This table holds calculated change in volume per atom, distance to the site's neighbours and maximum atomic spin moment of 13 point defects in crystals that contain antimony. Method: PBEsol, program: unnamed code.

| crystal | crystal structure | defect | change in volume (%) | mean distance to neighbours (Å) | max. spin moment of an atom (μB) |
|---|---|---|---|---|---|
| FeSb3 | Im-3 | Sn-doped, cell of 32 atoms | 0.221 | 2.47 | 0.865 |
| CdSbS2Br | C2/m | 25% Si | -1.298 | 2.50 | 0.203 |
| GdSb | rock salt | 25% Mg | 0.833 | 3.09 | 7.162 |
| MnNi2Sb | Heusler | Sn-doped, cell of 32 atoms | -0.108 | 2.61 | 3.433 |
| BSbO4 | I4_1/amd | 25% Mo | -0.792 | 2.06 | 0.525 |
| AlGaSbP | Cm | Ni-doped, −1.5% biaxial strain in the (10-10) plane, cell of 36 atoms | -1.491 | 2.29 | 0.424 |
| Mg2InSbN4 | Pmn2_1 | Na-doped, cell of 64 atoms | 0.876 | 2.30 | 0.172 |
| Co3Ag3Sb2 | P4mm | 12.5% Sn | -0.402 | 2.89 | 1.557 |
| MnRu2Sb | Heusler | Co-doped, cell of 32 atoms | -0.420 | 2.65 | 3.483 |
| NbSbO4 | Pna2_1 | 25% Sn | 0.043 | 2.18 | 0.105 |
| Ti2GaPt2Sb | I-42d | V-doped, cell of 24 atoms | -0.350 | 2.85 | 1.128 |
| NaFe4Sb12 | Im-3 | Mn-doped, cell of 34 atoms | 0.688 | 2.60 | 2.473 |
| MnSb | NiAs type | Cr-doped, cell of 32 atoms | -0.263 | 2.69 | 2.904 |

The largest maximum atomic spin moment belongs to GdSb with 25% Mg (7.162 μB), the smallest to NbSbO4 with 25% Sn (0.105 μB). Where the maximum atomic spin moment is larger, the distance to the site's neighbours is usually larger too.

Compare Sn-doped MnNi2Sb and Co3Ag3Sb2 with 12.5% Sn: the maximum atomic spin moment is larger for Sn-doped MnNi2Sb (3.433 μB, against 1.557 μB), but the distance to the site's neighbours is smaller (2.61 Å, against 2.89 Å). BSbO4 with 25% Mo is also an exception. Its maximum atomic spin moment is larger than that of Na-doped Mg2InSbN4 (0.525 μB against 0.172 μB), yet its distance to the site's neighbours is smaller (2.06 Å against 2.30 Å). Mean maximum atomic spin moment: 3.273 μB for the 3 crystals that contain manganese, 1.461 μB for the rest.